# Shear modulus, longitudinal speed of sound and Poisson's ratio of crystals that contain hafnium

The table below lists the shear modulus, longitudinal speed of sound and Poisson's ratio of 9 crystals that contain hafnium, calculated with PET-OMat-S in UPET.

```
crystal            shear modulus (GPa)  longitudinal speed of sound (km/s)  Poisson's ratio
HfTaNbC3 (P-3m1)                179.15                               6.665            0.229
HfV4N5 (I4/m)                   144.78                               7.541            0.260
Zr5HfN6 (Pmmm)                  129.75                               7.065            0.271
Zr3Hf4IrSi8 (Pm)                 73.46                               5.351            0.288
HfV3Co4 (Im-3m)                  69.35                               5.488            0.327
Zr3Hf2TiN4 (Cm)                  69.23                               5.551            0.327
HfTi2MnO6 (R3)                   64.41                               6.480            0.334
Hf2TiTaSi4 (Pmmm)                45.87                               4.731            0.348
HfNiIr2Si4 (Pm)                  38.91                               4.645            0.391
```

The longitudinal speed of sound ranges from 4.645 km/s for HfNiIr2Si4 to 7.541 km/s for HfV4N5. As a rule, though not without exceptions, a higher longitudinal speed of sound is accompanied by a lower Poisson's ratio. A counterexample is provided by HfTi2MnO6 and Zr3Hf4IrSi8. The former has the higher longitudinal speed of sound, 6.480 km/s as opposed to 5.351 km/s, but the higher Poisson's ratio, 0.334 as opposed to 0.288. For the rest of the table the mean longitudinal speed of sound is 6.465 km/s, whereas for the 3 crystals that contain silicon it is 4.909 km/s.